Using UPET and PET-OMat-S, the substitution energy and distance to the site's neighbours were calculated for 10 point defects in crystals that contain potassium. The results are tabulated below.

```
crystal   crystal structure                      defect  substitution energy (eV)  mean distance to neighbours (Å)
K2Na3Br5             I4/mmm  Cs-doped, cell of 50 atoms                       0.3                            3.436
KNaTiF6               F-43m  Cs-doped, cell of 36 atoms                       0.1                            3.093
KNaMg2F6             P4/mmm  Cs-doped, cell of 40 atoms                       0.7                            2.957
KCuH3                I4/mcm  Rb-doped, cell of 40 atoms                       0.2                            2.903
KNbO3                  Amm2  Ba-doped, cell of 30 atoms                      -2.0                            2.860
RbKH2                  R-3m  Na-doped, cell of 28 atoms                       0.3                            2.717
KB6                   Pm-3m  Se-doped, cell of 28 atoms                       0.1                            2.061
KBa4Sb3O               Fmmm   Y-doped, cell of 36 atoms                       0.1                            2.052
K2NaAlF6              Fm-3m  Sc-doped, cell of 40 atoms                      -1.1                            2.012
K2PtC2                P-3m1  Cu-doped, cell of 30 atoms                       1.3                            1.890
```

Among the crystals listed, Cu-doped K2PtC2 has the highest substitution energy, at 1.3 eV, while Ba-doped KNbO3 has the lowest, at -2.0 eV. The substitution energy and the distance to the site's neighbours appear to be unrelated for the crystals considered here.

Each defect is neutral, and its energy is stated for atoms exchanged with the pure elements.